Calculations with HSE06 in VASP give the band gaps of 13 crystals of space group I4_1md. The table collects the results. Each structure had first been relaxed with a different method, r2SCAN. The mean atomic mass depends only on the formula. It is therefore not an outcome of the calculations.

| crystal | mean atomic mass (u) | band gap (eV) |
|---|---|---|
| Ga2TeS2 | 66.23 | 3.06 |
| In2S3 | 65.16 | 2.92 |
| Ga2TeSe2 | 85.00 | 2.62 |
| WSiO4 | 45.99 | 1.82 |
| BaPdTe | 123.78 | 1.02 |
| RuWO4 | 58.15 | 0.78 |
| SrPdTe | 107.21 | 0.64 |
| TaP | 105.96 | 0.00 |
| NbP | 61.94 | 0.00 |
| WAs | 129.38 | 0.00 |
| VS | 41.50 | 0.00 |
| NbS | 62.48 | 0.00 |
| TaS | 106.50 | 0.00 |

For these crystals, the mean atomic mass and the band gap appear to be unrelated. The 4 crystals that contain tellurium have a mean band gap of 1.83 eV. For the others, the mean is 0.61 eV.